Band gap and lattice parameter a of crystals with the rutile structure that contain oxygen

For 6 crystals with the rutile structure that contain oxygen, the band gap and lattice parameter a were calculated with LDA in GPAW, and the results are collected in the table.

| crystal | band gap (eV) | a (Å) |
|---|---|---|
| CeO2 | 2.165 | 5.0322 |
| Na2O | 1.146 | 5.1205 |
| AuO2 | 0.000 | 4.5551 |
| WO2 | 0.000 | 4.9056 |
| NbO2 | 0.000 | 4.8621 |
| RuO2 | 0.000 | 4.4060 |

Crystals with a larger band gap tend to have a larger lattice parameter a as well. The trend does not hold everywhere. Compared with Na2O, CeO2 has a larger band gap (2.165 eV against 1.146 eV), but its lattice parameter a is smaller (5.0322 Å against 5.1205 Å). The lattice parameter a ranges from 4.4060 Å for RuO2 to 5.1205 Å for Na2O.